I have now computed minimum optical phonon frequency and transverse speed of sound for 14 crystals of two elements with PBE, running CP2K, and the results are collected in the following table.

| crystal | structure | min. optical phonon at Γ (cm⁻¹) | transverse speed of sound (km/s) |
|---|---|---|---|
| SiC | Imm2 | 313.42 | 6.819 |
| SiGe7 | P-43m | 75.07 | 3.156 |
| RuP2 | Pnnm | 189.35 | 4.811 |
| MoPb2 | P6_222 | 42.05 | 1.715 |
| TiO2 | P4_2/mnm | -101.42 | 5.106 |
| AlN | wurtzite | 240.03 | 6.188 |
| Ge3Pb | C2/m | 27.81 | 1.993 |
| SiC | wurtzite | 264.10 | 7.753 |
| SiGe | I-4m2 | 85.19 | 3.820 |
| ZrZn3 | Cu3Au type | 47.05 | 2.512 |
| Ru3Sb | Cu3Au type | 40.50 | 2.410 |
| PtAs2 | Pnnm | 93.41 | 2.642 |
| PtMo3 | Cu3Au type | 135.38 | 3.009 |
| Si3Sn5 | P-43m | 55.38 | 2.594 |

As far as I can see, the minimum optical phonon frequency tends to follow the transverse speed of sound: where the transverse speed of sound is higher, the minimum optical phonon frequency is usually higher too. The trend fails for TiO2 and PtAs2. TiO2 leads in transverse speed of sound, 5.106 km/s to 2.642 km/s, and yet its minimum optical phonon frequency of -101.42 cm⁻¹ is lower than the 93.41 cm⁻¹ of PtAs2. Of the crystals in the table, SiC (Imm2) has the highest minimum optical phonon frequency (313.42 cm⁻¹) and TiO2 the lowest minimum optical phonon frequency (-101.42 cm⁻¹).

Negative numbers in this phonon table stand for imaginary frequencies. Each one tells me that the structure, as given, is not stable.